Calculated mean nearest-neighbour distance and surface energy of films that contain iridium

The table lists the mean nearest-neighbour distance and surface energy of 10 films that contain iridium. All values were calculated with CHGNet 0.3.0 in the chgnet package.

\begin{tabular}{lrrrr}
\hline
crystal & crystal structure & film & mean nearest-neighbour distance (Å) & surface energy (J/m²) \\
\hline
Mn3Ir(0001) & P6\_3/mmc & 6.0 Å & 2.514 & 1.35 \\
Co3Ir(0001) & P6\_3/mmc & 6.2 Å & 2.493 & 1.46 \\
Al2CoIr(110) & P4/mmm & 8.3 Å & 2.487 & 1.12 \\
Co2NiIr(110) & Pmmm & 6.3 Å & 2.477 & 1.51 \\
Co3Ir2(001) & Immm & 19.4 Å & 2.450 & 2.16 \\
PtIrSiGe(010) & P2\_1/m & 3.6 Å & 2.395 & 0.92 \\
Ni3IrSi2Ge2(100) & I4mm & 6.9 Å & 2.366 & 0.48 \\
CoNiIrSi6(100) & Imm2 & 3.8 Å & 2.299 & 0.92 \\
IrWO4(100) & Cmmm & 9.8 Å & 1.997 & 0.85 \\
TiIrO4(100) & Cmmm & 9.6 Å & 1.950 & 0.72 \\
\hline
\end{tabular}

The surface energy ranges from 0.48 J/m² for Ni3IrSi2Ge2(100) to 2.16 J/m² for Co3Ir2(001). Crystals with a larger mean nearest-neighbour distance mostly have a higher surface energy. The tendency does not hold for Mn3Ir(0001) and Co3Ir2(001). The mean nearest-neighbour distance of Mn3Ir(0001) is larger (2.514 Å, against 2.450 Å for Co3Ir2(001)). Its surface energy is lower (1.35 J/m², against 2.16 J/m²). A further exception is Ni3IrSi2Ge2(100) compared with IrWO4(100). The mean nearest-neighbour distance of Ni3IrSi2Ge2(100) is larger, 2.366 Å compared with 1.997 Å. Yet its surface energy, 0.48 J/m², is lower than the 0.85 J/m² of IrWO4(100). Split the table into the 5 crystals that contain cobalt and the rest. The mean surface energy is 1.43 J/m² for the first group and 0.86 J/m² for the second.